### Mean nearest-neighbour distance, density of states near the Fermi level and work function of films with (100) faces

Here is a table of 11 films with (100) faces with their mean nearest-neighbour distance, density of states near the Fermi level and work function, all calculated with PBEsol in the unnamed code.

| crystal | crystal structure | film | mean nearest-neighbour distance (Å) | DOS within 0.2 eV of the Fermi level (states/eV per atom) | work function (eV) |
|---|---|---|---|---|---|
| Li7Sn2(100) | Cmmm | 9.7 Å | 2.701 | 0.227 | 2.864 |
| SnSb(100) | I-4m2 | 11.9 Å | 2.931 | 0.452 | 4.245 |
| AlCu(100) | C2/m | 3.8 Å | 2.517 | 0.514 | 4.382 |
| ThCuAgGe2(100) | – | 8 Å, Ag at the surface | 2.585 | 0.557 | 4.377 |
| CoNiSi2(100) | P2_1 | 4.4 Å | 2.265 | 0.578 | 4.808 |
| TiSi2(100) | Cmcm | 7.0 Å | 2.465 | 0.590 | 4.339 |
| Ti2Si3Ge(100) | C2 | 4.2 Å | 2.460 | 0.638 | 4.295 |
| YRu2Si2(100) | I4/mmm | 6.2 Å | 2.487 | 0.681 | 4.428 |
| CoGe(100) | – | 11 Å, Co at the surface | 2.341 | 0.717 | 4.555 |
| Ta2Ni3(100) | P4/nmm | 7.8 Å | 2.491 | 0.994 | 4.246 |
| Co2Si(100) | Pnma | 4.8 Å | 2.271 | 1.144 | 4.689 |

The mean nearest-neighbour distance is largest for SnSb(100), with 2.931 Å, and smallest for CoNiSi2(100), with 2.265 Å. The work function and the mean nearest-neighbour distance broadly run in opposite directions here. A larger work function usually means a smaller mean nearest-neighbour distance, though not in every case. AlCu(100) goes against this. Its work function is larger than that of Ti2Si3Ge(100) (4.382 eV against 4.295 eV), yet its mean nearest-neighbour distance is larger (2.517 Å against 2.460 Å).